# Elastic constant C11 and lattice thermal conductivity at 300 K across crystals of space group Pm-3m

The table we put together listed the elastic constant C11 and lattice thermal conductivity at 300 K of 7 crystals of space group Pm-3m, all calculated with PBEsol in VASP.

\begin{tabular}{lrr}
\hline
crystal & C11 (GPa) & lattice thermal conductivity at 300 K (W/(m K)) \\
\hline
K3IO & 44 & 0.72 \\
K3TeF & 46 & 0.91 \\
Ca3AsCl3 & 98 & 3.50 \\
Sr3BiN & 103 & 2.69 \\
Ca3PCl3 & 104 & 3.79 \\
Ca3BiN & 125 & 4.94 \\
Mg3ZnO4 & 288 & 22.41 \\
\hline
\end{tabular}

For lattice thermal conductivity at 300 K, the range ran from 0.72 W/(m K) for K3IO up to 22.41 W/(m K) for Mg3ZnO4. As a tendency rather than a strict rule, the crystals with the higher lattice thermal conductivities at 300 K also had the higher elastic constants C11. One exception was Ca3AsCl3 against Sr3BiN. Ca3AsCl3 had the higher lattice thermal conductivity at 300 K (3.50 W/(m K) against 2.69 W/(m K)), yet its elastic constant C11 was lower, 98 GPa against 103 GPa.